Results for crystals of space group I2_12_12_1 that contain nitrogen: lattice parameter c and formation energy

This step of the workflow collects the lattice parameter c and formation energy of 9 crystals of space group I2_12_12_1 that contain nitrogen, each calculated with PBEsol using Quantum ESPRESSO.

| crystal | c (Å) | formation energy (eV/atom) |
|---|---|---|
| GaInAsN | 10.431 | -0.14 |
| AlBPN | 9.336 | -0.50 |
| AlCuBrN | 10.961 | -0.58 |
| LaTiSe2N | 9.796 | -1.46 |
| LaTiS2N | 9.321 | -1.70 |
| LaGeNO2 | 7.664 | -1.93 |
| LaTiNO2 | 7.726 | -2.84 |
| LaZrNO2 | 8.118 | -2.88 |
| LaHfNO2 | 8.053 | -2.96 |

The formation energy mostly follows the lattice parameter c, so that a larger lattice parameter c tends to come with a higher formation energy. This does not hold for LaZrNO2 and LaGeNO2. Although LaZrNO2 has the larger lattice parameter c of the two (8.118 Å against 7.664 Å), its formation energy is lower, at -2.88 eV/atom against -1.93 eV/atom. A steady fall in the formation energy is seen in the series LaTiNO2 -2.84 eV/atom, LaZrNO2 -2.88 eV/atom, LaHfNO2 -2.96 eV/atom, where one element is replaced by the next one down its group. Of the crystals in the table, GaInAsN has the highest formation energy, at -0.14 eV/atom, and LaHfNO2 has the lowest, at -2.96 eV/atom.